### A table of volume per atom, elastic constant C11, electronic permittivity and effective electron mass for crystals that contain zinc

The table below collects the volume per atom, elastic constant C11, electronic permittivity and effective electron mass for 13 crystals that contain zinc, computed with PBE in VASP 6.6.1.

| crystal | volume per atom (Å³) | C11 (GPa) | electronic relative permittivity | electron mass (mₑ) |
|---|---|---|---|---|
| MgZnTe2 (P3m1) | 31.990 | 60 | 7.04 | 0.12 |
| Zn2SeS (P3m1) | 21.884 | 104 | 6.49 | 0.13 |
| CdZnS2 (P3m1) | 23.060 | 87 | 6.03 | 0.14 |
| CaZn6CdS8 (P-42m) | 22.114 | 82 | 5.70 | 0.18 |
| MgZn6CdS8 (P-42m) | 21.217 | 90 | 5.68 | 0.18 |
| MgZnCd2S4 (I-4) | 23.701 | 74 | 5.45 | 0.18 |
| Mg2ZnCdS4 (P3m1) | 23.061 | 86 | 4.94 | 0.20 |
| MgSc4ZnN4F4 (F-43m) | 13.294 | 136 | 4.76 | 0.40 |
| MgSc4ZnO8 (F-43m) | 12.245 | 221 | 4.23 | 0.55 |
| ZnSiO3 (R32) | 9.196 | 334 | 3.92 | 0.30 |
| ZnAl2O4 (spinel) | 9.764 | 273 | 3.46 | 0.34 |
| MgZnAl4O8 (F-43m) | 9.744 | 266 | 3.26 | 0.35 |
| ZnF2 (rutile) | 12.244 | 114 | 2.53 | 0.43 |

As a rough rule in this table, a larger volume per atom goes along with a lower elastic constant C11, with some exceptions. One exception is Zn2SeS against MgZn6CdS8: Zn2SeS has the larger volume per atom (21.884 Å³ against 21.217 Å³), yet its elastic constant C11 is higher, 104 GPa against 90 GPa. If we take just the 4 crystals that contain oxygen, their elastic constant C11 averages 274 GPa, against 93 GPa for the other crystals. Here the calculations say nothing about whether each crystal can be made. Some of them exist only on paper.